## On the formation energy and minimum optical phonon frequency of crystals that contain selenium

We consider here 14 crystals that contain selenium, whose formation energy and minimum optical phonon frequency were computed with PET-OMat-S in UPET 0.3.1 and are listed in the table that follows.

```
crystal	structure	formation energy (eV/atom)	min. optical phonon at Γ (cm⁻¹)
Mg3ZnSe4	Pm-3m	-1.02	-29
KCu2Se2	I4/mmm	-0.54	58
Mg3ZnSe4	R-3m	-1.02	37
Ag8SeS3	Pm-3m	-0.01	-47
LaTaSe4	Cmc2_1	-1.11	-76
Cu2GeSe3	Imm2	-0.24	52
MnWSeS	P3m1	-0.09	109
Hg8Te3SeS4	P3m1	-0.12	10
Hg5TeSe2S2	I-4m2	-0.15	16
Mg8Te3Se4S	P3m1	-1.11	19
Zn3PbTe2SeS	Cm	-0.47	35
Mg7PbTe2Se6	Amm2	-1.03	24
GeSnTeSe	R3m	-0.26	52
Sc2Ni2SnSe	R3m	-0.79	97
```

Within this table, the minimum optical phonon frequency and the formation energy show no clear relation to one another. For the other crystals the mean formation energy is −0.38 eV/atom, while for the 4 that contain magnesium it is −1.04 eV/atom.

As is customary, imaginary phonon frequencies appear in the table as negative numbers. Any such value indicates that the structure in question is not stable as it stands.